## Computed volume per atom, Fermi velocity and minimum optical phonon frequency across crystals of two elements

Below are 10 crystals of two elements. For each, the table gives volume per atom, Fermi velocity and minimum optical phonon frequency, calculated with PBEsol in GPAW.

```
crystal     structure  volume per atom (Å³)  mean Fermi velocity (×10⁵ m/s)  min. optical phonon at Γ (cm⁻¹)
Al3Ag      Cu3Au type                  16.5                           12.88                            96.82
AlAu            Fd-3m                  17.0                            8.12                            69.82
Li3Zn           Fm-3m                  16.1                            7.42                           180.91
Li3Au           Fm-3m                  15.3                            7.25                           175.05
AgMo3      Cu3Au type                  15.4                            6.27                           159.30
ScH2         fluorite                   8.8                            5.68                          1032.80
MnB2           P6/mmm                   7.4                            4.99                           390.78
WGe2           I4/mmm                  14.9                            4.64                           172.22
Ta2Co    antifluorite                  16.9                            3.32                           158.33
TiTa2           P-3m1                  17.3                            3.08                            86.01
```

TiTa2 has the largest volume per atom in the table, at 17.3 Å³. MnB2 has the smallest volume per atom, at 7.4 Å³. As a rule, a higher minimum optical phonon frequency goes with a smaller volume per atom. Some crystals may not follow it. One exception is Li3Zn compared with WGe2. The minimum optical phonon frequency of Li3Zn is higher (180.91 cm⁻¹ against 172.22 cm⁻¹). Its volume per atom, 16.1 Å³, is still larger than the 14.9 Å³ of WGe2.